### A comparison of band gap and effective electron mass for crystals that contain sodium

For this report, the band gap and effective electron mass of 10 crystals that contain sodium were calculated with LDA using Quantum ESPRESSO 7.5, and the results are collected in the following table. All calculations were done on structures that had previously been relaxed with PBE. The column for mean atomic mass follows from the formula alone and is therefore not a calculated result.

| crystal | mean atomic mass (u) | band gap (eV) | electron mass (mₑ) |
|---|---|---|---|
| Na3LiH4 (Pm-3m) | 10 | 3.308 | 0.63 |
| RbNaH2O2 (Pm) | 24 | 2.321 | 0.50 |
| Na3NbO8 (I-42m) | 24 | 2.617 | 1.61 |
| RbNa3F4 (Imma) | 29 | 4.464 | 0.54 |
| RbNa3F4 (Pm-3m) | 29 | 4.377 | 0.54 |
| Na2GaCoO4 (P-3m1) | 30 | 0.936 | 1.83 |
| NaIO4 (I4_1/a) | 36 | 1.755 | 0.51 |
| Na5ICl4 (P4/mmm) | 38 | 2.491 | 0.35 |
| Na2WO4 (spinel) | 42 | 4.697 | 0.53 |
| NaLi2TiCuSe4 (P-42m) | 52 | 1.512 | 1.16 |

In this table, the effective electron mass and the band gap do not seem to be related in any clear way. Of all the crystals in the table, Na2GaCoO4 has the largest effective electron mass at 1.83 mₑ, while Na5ICl4 has the smallest effective electron mass at 0.35 mₑ.

In general, LDA underestimates band gaps relative to measured values.